## Results for sheets that contain chromium: electron affinity, ionisation energy and maximum atomic spin moment

For 6 sheets that contain chromium, the table gives the electron affinity, ionisation energy and maximum atomic spin moment calculated with HSE06 in VASP. Before these calculations, all structures were relaxed with rev-vdW-DF2.

```json
[
  {"crystal": "CrClO", "form": "2 layers", "electron affinity (eV)": 4.2, "ionisation energy (eV)": 7.549, "max. spin moment of an atom (μB)": 2.9},
  {"crystal": "CrSBr", "form": "2 layers", "electron affinity (eV)": 5.1, "ionisation energy (eV)": 6.926, "max. spin moment of an atom (μB)": 3.1},
  {"crystal": "CrPS4", "form": "2 layers", "electron affinity (eV)": 4.5, "ionisation energy (eV)": 6.628, "max. spin moment of an atom (μB)": 3.1},
  {"crystal": "CrCl3", "form": "single layer", "electron affinity (eV)": 4.4, "ionisation energy (eV)": 8.458, "max. spin moment of an atom (μB)": 3.0},
  {"crystal": "CrPSe4", "form": "2 layers", "electron affinity (eV)": 4.9, "ionisation energy (eV)": 5.931, "max. spin moment of an atom (μB)": 3.2},
  {"crystal": "CrBr3", "form": "single layer", "electron affinity (eV)": 4.4, "ionisation energy (eV)": 7.505, "max. spin moment of an atom (μB)": 3.1}
]
```

The table shows a tendency for a larger maximum atomic spin moment to go along with a lower ionisation energy. Compared with CrClO, CrCl3 has the larger maximum atomic spin moment (3.0 μB against 2.9 μB), yet its ionisation energy, at 8.458 eV against 7.549 eV, is higher. With 8.458 eV, CrCl3 has the highest ionisation energy listed, while CrPSe4 has the lowest at 5.931 eV.